## Computed formation energy, density and volume per atom for a set of crystals that contain tungsten

We calculate the formation energy, density and volume per atom of 8 crystals that contain tungsten with vdW-DF-cx, using VASP, and collect the results in the table below. The formula alone fixes the mean atomic mass, so this column does not come from the calculations.

| crystal | structure | formation energy (eV/atom) | mean atomic mass (u) | density (g/cm³) | volume per atom (Å³) |
|---|---|---|---|---|---|
| WS2 | R3m | -0.9762 | 83 | 7.8 | 17.663 |
| Ta3WC4 | Pmmm | -0.4749 | 97 | 14.8 | 10.864 |
| Nb2V3WC3 | R3 | -0.4300 | 62 | 8.5 | 12.091 |
| WN | WC type | -0.3185 | 99 | 16.2 | 10.142 |
| WMoN2 | P3m1 | -0.2696 | 77 | 11.0 | 11.593 |
| WN | wurtzite | -0.2168 | 99 | 14.1 | 11.642 |
| Co3Ni3PtW | P-4m2 | -0.0475 | 91 | 13.2 | 11.539 |
| TaAl6W | P4/mmm | -0.0421 | 66 | 7.1 | 15.421 |

In general, a larger volume per atom goes with a lower density in this table. WS2 does not fit this tendency: its volume per atom is larger than that of TaAl6W (17.663 Å³ against 15.421 Å³), yet its density is higher, 7.8 g/cm³ against 7.1 g/cm³. Why is WS2 denser than TaAl6W when it has the larger volume per atom? Its atoms weigh 83 u on average, while those of TaAl6W weigh 66 u, and this more than makes up for the extra volume. Split the table into the 3 crystals that contain nitrogen and the rest. The mean density is 13.8 g/cm³ in the first group and 10.3 g/cm³ in the second. The density is highest for WN (WC type), at 16.2 g/cm³, and lowest for TaAl6W, at 7.1 g/cm³.